This table collects calculated values of minimum direct gaps for 10 crystals that contain strontium. The calculations used HSE06 as implemented in the unnamed plane-wave code. The crystal structures had been relaxed beforehand with a different method, r2SCAN. The column of mean atomic masses is taken from the formulas rather than computed. A calculation of this kind does not prove that a crystal can be made. Some of the crystals here exist only on paper.

| crystal | minimum direct gap (eV) | mean atomic mass (u) |
|---|---|---|
| SrMg2O3 (Immm) | 5.0 | 30.70 |
| SrCaTi2O6 (P4/mmm) | 3.6 | 31.94 |
| SrTiO3 (cubic perovskite) | 3.7 | 36.70 |
| SrCaZr2O6 (Fm-3m) | 4.9 | 40.61 |
| SrCaZr2O6 (Cmmm) | 5.0 | 40.61 |
| SrMoO4 (I4_1/a) | 5.2 | 41.26 |
| SrF2 (P-62m) | 9.0 | 41.87 |
| SrZn2O3 (Immm) | 3.7 | 44.40 |
| SrTi2PbO6 (Amm2) | 3.9 | 48.65 |
| SrZr2PbO6 (P4/mmm) | 4.4 | 57.33 |

Sorting the crystals by mean atomic mass leaves their minimum direct gaps without a recognizable pattern. The 3 crystals that contain titanium have a mean minimum direct gap of 3.7 eV. The others average 5.3 eV. Among these crystals, SrF2 reaches the largest minimum direct gap. The crystal with the smallest minimum direct gap is SrCaTi2O6.